## Table of electron affinity and ionisation energy for single layers

This table collects calculated electron affinity and ionisation energy for 14 single layers, obtained with optB86b-vdW in VASP. A prior relaxation with PBEsol provided the crystal structures for these calculations.

| crystal | electron affinity (eV) | ionisation energy (eV) |
|---|---|---|
| InClO | 5.0 | 7.79 |
| ZrSn2S6 | 5.8 | 6.70 |
| Zr3SnS8 | 6.6 | 6.61 |
| Hf3SnS8 | 6.5 | 6.59 |
| Hf3Se5S | 5.6 | 6.52 |
| ZrHf2S6 | 5.3 | 6.46 |
| ZrTi2S6 | 5.8 | 6.02 |
| TiFeCl6 | 5.8 | 5.87 |
| PtSn2Se4S2 | 4.8 | 5.81 |
| CrClO | 5.0 | 5.73 |
| Bi3SbTe6 | 4.5 | 5.38 |
| Ge2SeS | 3.4 | 4.50 |
| Ge4Se3S | 3.4 | 4.43 |
| GeSe | 3.4 | 4.36 |

Crystals with a larger electron affinity mostly have a higher ionisation energy as well, though not without exception. ZrTi2S6 has a larger electron affinity than InClO (5.8 eV against 5.0 eV), yet its ionisation energy is lower: 6.02 eV against 7.79 eV. For the 3 crystals that contain germanium, the mean electron affinity comes to 3.4 eV. The remaining crystals average 5.5 eV.